The table lists mean nearest-neighbour distance and elastic constant C33 for 14 crystals of space group I-4m2, calculated with PET-OMAD-S in UPET 0.3.1.

| crystal | mean nearest-neighbour distance (Å) | C33 (GPa) |
|---|---|---|
| AlIn2AsN2 | 2.146 | 126 |
| In5Sb2As3 | 2.700 | 63 |
| ZrZnAgC2 | 2.089 | 153 |
| Ga2In3P5 | 2.443 | 103 |
| Al2GaSb3 | 2.657 | 73 |
| Al2InP2N | 2.202 | 101 |
| Ga5SbAs2P2 | 2.427 | 99 |
| AlB2As3 | 2.161 | 195 |
| Au4NCl | 2.195 | 131 |
| Al5AsP4 | 2.381 | 116 |
| ZnHg2Te3 | 2.733 | 57 |
| Hf2Ti2CN | 2.148 | 199 |
| Ga5AsP4 | 2.367 | 114 |
| GaIn4As4N | 2.460 | 90 |

A higher elastic constant C33 tends to go with a smaller mean nearest-neighbour distance. Compare AlB2As3 with AlIn2AsN2. With 195 GPa, AlB2As3 has the higher elastic constant C33 (against 126 GPa), yet its mean nearest-neighbour distance of 2.161 Å is larger than the 2.146 Å of AlIn2AsN2.